**Formation energy and band gap of crystals of space group Cm that contain tin**

This table gives calculated formation energy and band gap for 13 crystals of space group Cm that contain tin. The calculations used PBEsol and were run in VASP 6.6.1. No calculation was needed for the mean atomic mass. It is fixed by each formula. A calculation like this says nothing about whether each crystal can be made. A few of them are known only on paper.

\begin{tabular}{lrrr}
\hline
crystal & mean atomic mass (u) & formation energy (eV/atom) & band gap (eV) \\
\hline
SnPb2Te2Se & 145 & -0.384 & 0.15 \\
Ge3SnTe2Se2 & 94 & -0.205 & 0.00 \\
SiGe3Sn2 & 81 & 0.061 & 0.00 \\
NbW2Si5Sn & 80 & -0.318 & 0.00 \\
Cd5SnSeS5 & 77 & -0.532 & 1.20 \\
Ge3Sn2Se2S3 & 71 & -0.319 & 0.17 \\
Si3Ge5Sn2 & 68 & 0.057 & 0.00 \\
Ge2Sn2Se3S5 & 65 & -0.288 & 0.00 \\
Zr2Sn2SeS7 & 60 & -0.914 & 0.24 \\
Si10GeSn4C & 53 & 0.264 & 0.00 \\
Zn2SnO3 & 50 & -1.313 & 1.24 \\
Al3InSn2O8 & 40 & -2.210 & 1.23 \\
Si21Ge2Sn & 36 & 0.039 & 0.23 \\
\hline
\end{tabular}

Averaged over the 7 crystals that contain germanium, the band gap is 0.06 eV. For the others it is 0.68 eV. The band gap mostly goes down as the formation energy goes up. Si21Ge2Sn and NbW2Si5Sn run the other way. The formation energy of Si21Ge2Sn, at 0.039 eV/atom, is higher than the -0.318 eV/atom of NbW2Si5Sn, yet the band gap of Si21Ge2Sn is larger, at 0.23 eV against 0.00 eV.